Here is a table of 16 films with (110) faces with their band gap, ionisation energy and electron affinity, all calculated with RPBE in GPAW. The atomic positions and cell shapes were taken from a prior PBE relaxation.

| crystal | crystal structure | film | band gap (eV) | ionisation energy (eV) | electron affinity (eV) |
|---|---|---|---|---|---|
| ZrSnSe4(110) | Imma | 8.2 Å | 0.372 | 5.7 | 5.3 |
| Si(110) | Ia-3 | 9.4 Å, H-capped | 0.549 | 4.5 | 3.9 |
| SnPbTe2(110) | P4/mmm | 19.4 Å | 0.681 | 4.2 | 3.5 |
| HgSe(110) | zinc blende | 8.9 Å | 0.708 | 5.3 | 4.5 |
| AlAs(110) | zinc blende | 10.1 Å | 0.861 | 5.1 | 4.3 |
| AlCuTe2(110) | I-42d | 10.8 Å | 0.988 | 5.0 | 4.0 |
| Ga2AsP(110) | Pmc2_1 | 10.3 Å | 1.364 | 4.9 | 3.6 |
| SiSn(110) | zinc blende | 4.3 Å, H-capped | 2.075 | 4.9 | 2.8 |
| BN(110) | zinc blende | 6.4 Å | 2.273 | 6.4 | 4.1 |
| ZnS(110) | zinc blende | 7.7 Å | 2.548 | 6.1 | 3.5 |
| SiC(110) | zinc blende | 4.7 Å, H-capped | 2.850 | 5.1 | 2.3 |
| ZrTiO4(110) | Pmc2_1 | 7.2 Å | 3.313 | 7.3 | 4.0 |
| SiGeO4(110) | C222_1 | 10.2 Å | 4.077 | 8.0 | 3.9 |
| CsKF2(110) | P4/mmm | 8.8 Å | 4.221 | 5.1 | 0.9 |
| BeS(110) | zinc blende | 12.1 Å | 4.444 | 6.4 | 1.9 |
| SiCO4(110) | C222_1 | 4.5 Å | 6.697 | 8.1 | 1.4 |

The largest electron affinity in the table belongs to ZrSnSe4(110) (5.3 eV), and the smallest to CsKF2(110) (0.9 eV). The band gap and the electron affinity broadly run in opposite directions here. A larger band gap usually means a smaller electron affinity, though not in every case. BN(110) and SnPbTe2(110) are a case where the trend breaks. Although BN(110) has the larger band gap, at 2.273 eV versus 0.681 eV, its electron affinity is larger, at 4.1 eV versus 3.5 eV.